Calculations with r2SCAN in the unnamed plane-wave code gave the band gap and net spin moment per atom of the 13 films with (010) faces listed here.

```
crystal,crystal structure,film,band gap (eV),net moment per atom (μB)
InMoO4(010),Cmmm,13.6 Å,0.00,0.167
HfVO4(010),Cmmm,13.2 Å,0.00,0.167
MgVO3(010),Cmcm,5.1 Å,1.84,0.200
Ti3Ni2Mo5(010),–,"12 Å, Ni at the surface",0.00,0.204
Ba3IrO6(010),C2/m,6.0 Å,0.78,0.300
Ti2VSi2Ge(010),–,"9 Å, V at the surface",0.00,0.317
NiWO4(010),P2/c,16.9 Å,1.79,0.333
Ti2CrN3(010),Immm,8.3 Å,0.00,0.420
LiCoF4(010),P2_1/c,4.8 Å,1.18,0.667
Sr2FeO3(010),Immm,7.6 Å,0.51,0.667
V2Mn2O7(010),C2/m,4.3 Å,0.97,0.909
GdYGe2(010),Amm2,4.3 Å,0.00,2.107
Fe6Co5Ni(010),Cmmm,11.9 Å,0.00,2.290
```

Between the band gap and the net spin moment per atom, the table revealed no consistent tendency.